### Table of maximum zone-centre phonon frequency without LO shift, minimum optical phonon frequency, volume per atom and density for crystals that contain silicon

The table lists the maximum zone-centre phonon frequency without LO shift, minimum optical phonon frequency, volume per atom and density of 10 crystals that contain silicon, calculated with PET-OMat-S in UPET 0.3.1.

| crystal | max. phonon at Γ, no LO shift (cm⁻¹) | min. optical phonon at Γ (cm⁻¹) | volume per atom (Å³) | density (g/cm³) |
|---|---|---|---|---|
| CoRe2Si (F-43m) | 241.24 | 160.2 | 13.5 | 14.13 |
| WSiGe (I4mm) | 349.45 | 174.1 | 14.5 | 10.85 |
| Hf4TiSi5 (Immm) | 349.94 | 17.5 | 18.7 | 8.01 |
| TiTaSiGe (Pmmm) | 354.09 | -35.4 | 16.1 | 8.50 |
| Ta2WMoSi8 (Cmm2) | 392.50 | 97.7 | 14.2 | 8.45 |
| Ni3PtSi8 (Cmmm) | 392.78 | 54.0 | 14.1 | 5.84 |
| ZrCoSi4 (Amm2) | 421.71 | -32.3 | 14.3 | 5.09 |
| Si7Ge5 (P3m1) | 476.61 | 48.6 | 21.7 | 3.57 |
| Si4PbC5 (I-4m2) | 848.18 | 105.6 | 11.8 | 5.32 |
| Si3PbC4 (P3m1) | 878.66 | 84.3 | 12.3 | 5.71 |

The density is highest for CoRe2Si, at 14.13 g/cm³, and lowest for Si7Ge5, at 3.57 g/cm³. The maximum zone-centre phonon frequency without LO shift and the density tend to move in opposite directions across the table. Compare Si3PbC4 and ZrCoSi4: the density is higher for Si3PbC4 (5.71 g/cm³ as opposed to 5.09 g/cm³), yet the maximum zone-centre phonon frequency without LO shift of Si3PbC4 is higher, at 878.66 cm⁻¹ against 421.71 cm⁻¹.

Convention used here: a negative phonon frequency is an imaginary one. A structure with such a frequency is not stable in this form.